The data set covers 10 crystals that contain nickel. Their formation energy and density of states near the Fermi level are computed values, from WC calculations run in Quantum ESPRESSO. Mean atomic mass depends only on the formula, so it is listed as given rather than computed.

| crystal | structure | formation energy (eV/atom) | DOS within 0.2 eV of the Fermi level (states/eV per atom) | mean atomic mass (u) |
|---|---|---|---|---|
| FeNi2 | CdI2 type | -0.02 | 0.9 | 58 |
| ZrNi2Sn | Heusler | -0.54 | 0.6 | 82 |
| NiBiO3 | cubic perovskite | -0.93 | 0.3 | 63 |
| Li2InNi | F-43m | -0.21 | 0.5 | 47 |
| In3Ni2 | P-3m1 | -0.20 | 0.3 | 92 |
| NiBiO3 | R-3c | -1.01 | 0.4 | 63 |
| In2Ni2Au | P3m1 | -0.16 | 0.5 | 109 |
| CoNi2 | CdI2 type | 0.00 | 1.2 | 59 |
| NiPtRu2 | P3m1 | 0.04 | 1.3 | 114 |
| Ni2Pt | CdI2 type | 0.01 | 1.6 | 104 |

Crystals with a higher density of states near the Fermi level generally also have a higher formation energy, although the pattern is not without exceptions. The trend does not hold for ZrNi2Sn and In3Ni2. Although ZrNi2Sn has the higher density of states near the Fermi level of the two (0.6 states/eV per atom versus 0.3 states/eV per atom), its formation energy of -0.54 eV/atom is lower than that of In3Ni2 (-0.20 eV/atom). Of the crystals in the table, 3 contain indium. Their mean density of states near the Fermi level is 0.4 states/eV per atom, whereas the others average 0.9 states/eV per atom.